Calculated Young's modulus, longitudinal speed of sound, Debye temperature and formation energy for crystals that contain sulfur

This table holds calculated values of Young's modulus, longitudinal speed of sound, Debye temperature and formation energy for 6 crystals that contain sulfur. The calculations used optB88-vdW and were run in SIESTA.

| crystal | Young's modulus (GPa) | longitudinal speed of sound (km/s) | elastic Debye temperature (K) | formation energy (eV/atom) |
|---|---|---|---|---|
| CdHgS2 (P3m1) | 36 | 3.51 | 167.3 | -0.58 |
| CdS (wurtzite) | 43 | 4.13 | 208.6 | -0.80 |
| Mg3Se2S (I-4m2) | 48 | 5.12 | 285.0 | -1.49 |
| CdS (rock salt) | 95 | 4.65 | 305.3 | -0.75 |
| YS (rock salt) | 119 | 5.75 | 373.3 | -2.36 |
| ScS (rock salt) | 146 | 7.09 | 508.1 | -2.22 |

Crystals with a higher longitudinal speed of sound mostly have a lower formation energy. CdS (rock salt) and CdS (wurtzite) go against this tendency. CdS (rock salt) has the higher longitudinal speed of sound (4.65 km/s against 4.13 km/s), yet its formation energy, -0.75 eV/atom, is higher than that of CdS (wurtzite), -0.80 eV/atom. At the top of the formation energy range stands CdHgS2 with -0.58 eV/atom. At the bottom stands YS with -2.36 eV/atom. The 3 crystals that contain cadmium have a mean formation energy of -0.71 eV/atom, the others one of -2.02 eV/atom.